### A table of Young's modulus, elastic constant C33, elastic constant C12 and elastic constant C44 for crystals that contain nickel

Take 9 crystals that contain nickel. Their Young's modulus, elastic constant C33, elastic constant C12 and elastic constant C44 were worked out with MACE-MPA-0 in MACE, and that is what the table shows.

```
crystal,structure,Young's modulus (GPa),C33 (GPa),C12 (GPa),C44 (GPa)
Ni3RuSi3Ge,R3,178.0,265.5,127,69.27
Ti2CoNiO6,R3,191.4,260.4,152,64.52
Al5CoNi4,P4/m,199.1,228.3,95,119.40
Fe3Ni4Pt,R-3m,211.0,375.1,129,72.61
Al7GaNi4,R3m,125.5,176.3,74,45.89
Nb3Ni4,I4/mmm,152.3,279.7,151,81.65
VAlNi2O6,R3,216.7,283.2,155,77.56
NiAgRu6,P-6m2,292.5,448.7,194,90.50
NiPdRuSi6,P3m1,55.0,197.6,132,28.69
```

There is a tendency here: where the elastic constant C33 is higher, the Young's modulus is usually higher too. An exception is Nb3Ni4: its elastic constant C33 is higher than that of Al5CoNi4 (279.7 GPa against 228.3 GPa), yet its Young's modulus is lower (152.3 GPa against 199.1 GPa). NiAgRu6 comes out with the highest Young's modulus in the table, 292.5 GPa, while NiPdRuSi6 has the lowest, 55.0 GPa.